Table of transverse speed of sound and volume per atom for crystals that contain silver

This table gives transverse speed of sound and volume per atom for 7 crystals that contain silver. The values are not measured. They were calculated with r2SCAN+D4, using the unnamed plane-wave code. Unlike the other columns, the mean atomic mass is fixed by the formula and needs no calculation.

| crystal | structure | transverse speed of sound (km/s) | volume per atom (Å³) | mean atomic mass (u) |
|---|---|---|---|---|
| Na2In3AgS6 | C2/m | 2.6 | 20.29 | 58 |
| InAgS2 | R-3m | 2.0 | 19.66 | 72 |
| Ag3SI | R3 | 1.3 | 23.15 | 97 |
| Cu3AgBr4 | P-43m | 1.0 | 24.02 | 77 |
| CuAgBr2 | P-4m2 | 0.7 | 25.73 | 83 |
| CuAg3Br4 | P-43m | 0.6 | 27.81 | 88 |
| AgBr | zinc blende | 0.6 | 29.95 | 94 |

The mean transverse speed of sound is 2.0 km/s for the 3 crystals that contain sulfur and 0.7 km/s for the crystals that do not. Crystals with a larger volume per atom mostly have a lower transverse speed of sound. This is a tendency, not a strict rule. The tendency does not hold for Na2In3AgS6 and InAgS2. For Na2In3AgS6, the volume per atom is 20.29 Å³ and the transverse speed of sound is 2.6 km/s. For InAgS2, they are 19.66 Å³ and 2.0 km/s. So Na2In3AgS6 has the larger volume per atom but the higher transverse speed of sound.